Calculated mean nearest-neighbour distance and formation energy of crystals of space group P-31m

Calculations with PBE in VASP 6.6.1 were carried out for 10 crystals of space group P-31m. The table gives the resulting mean nearest-neighbour distance and formation energy.

```
crystal    mean nearest-neighbour distance (Å)  formation energy (eV/atom)
HfTa5N6                                 2.2450                      -0.997
PbAs2O6                                 1.9516                      -1.279
Ta5WN6                                  2.2303                      -0.821
NiAs2Se6                                2.5116                       0.102
NiAs2O6                                 1.8931                      -1.062
Ta5CrN6                                 2.1952                      -0.838
ScGaCu2O4                               1.9123                      -1.824
Na5Pb2O6                                2.2045                      -1.113
NiAs2S6                                 2.3709                       0.223
AlInCu2O4                               1.9189                      -1.560
```

A larger mean nearest-neighbour distance mostly goes together with a higher formation energy in this table. Not every pair follows the trend, however. PbAs2O6 has a larger mean nearest-neighbour distance than NiAs2O6, with 1.9516 Å compared with 1.8931 Å, but its formation energy of -1.279 eV/atom is lower than the -1.062 eV/atom of NiAs2O6. Of the crystals in the table, NiAs2Se6 has the largest mean nearest-neighbour distance at 2.5116 Å, and NiAs2O6 the smallest at 1.8931 Å.